We report the minimum direct gap and effective hole mass of 11 crystals that contain oxygen, calculated at the PBEsol level with VASP. Geometry relaxation had been carried out with PBE before these calculations. Mean atomic mass is derived from composition, not from the calculations.

```json
[
  {"crystal": "BaCaZr2O6 (I-42m)", "minimum direct gap (eV)": 3.61, "mean atomic mass (u)": 45.59, "hole mass (mₑ)": 1.3},
  {"crystal": "Si3Ge2O10 (C2)", "minimum direct gap (eV)": 4.39, "mean atomic mass (u)": 25.97, "hole mass (mₑ)": 2.3},
  {"crystal": "YNbO4 (P2_1/c)", "minimum direct gap (eV)": 2.09, "mean atomic mass (u)": 40.97, "hole mass (mₑ)": 5.9},
  {"crystal": "Si2GeSnO8 (Pm)", "minimum direct gap (eV)": 1.96, "mean atomic mass (u)": 31.29, "hole mass (mₑ)": 1.4},
  {"crystal": "Ba7CaSn8O24 (Pm-3m)", "minimum direct gap (eV)": 0.42, "mean atomic mass (u)": 58.38, "hole mass (mₑ)": 1.0},
  {"crystal": "LaTaO4 (P-4m2)", "minimum direct gap (eV)": 2.64, "mean atomic mass (u)": 63.98, "hole mass (mₑ)": 6.3},
  {"crystal": "YNbO4 (P-4m2)", "minimum direct gap (eV)": 2.06, "mean atomic mass (u)": 40.97, "hole mass (mₑ)": 1.5},
  {"crystal": "MgZn3O4 (P-43m)", "minimum direct gap (eV)": 1.18, "mean atomic mass (u)": 35.56, "hole mass (mₑ)": 0.6},
  {"crystal": "TiSiPb2O6 (P4/mmm)", "minimum direct gap (eV)": 1.48, "mean atomic mass (u)": 58.63, "hole mass (mₑ)": 0.4},
  {"crystal": "Zr2HfSiO8 (I-4)", "minimum direct gap (eV)": 4.13, "mean atomic mass (u)": 43.08, "hole mass (mₑ)": 2.1},
  {"crystal": "TiCd2O4 (Pbam)", "minimum direct gap (eV)": 1.35, "mean atomic mass (u)": 48.10, "hole mass (mₑ)": 1.1}
]
```

The largest minimum direct gap in the table belongs to Si3Ge2O10 (4.39 eV), the smallest to Ba7CaSn8O24 (0.42 eV). Where the effective hole mass is larger, the minimum direct gap is usually larger too. Compared with BaCaZr2O6, YNbO4 (P2_1/c) has a larger effective hole mass (5.9 mₑ versus 1.3 mₑ) and yet a smaller minimum direct gap (2.09 eV versus 3.61 eV).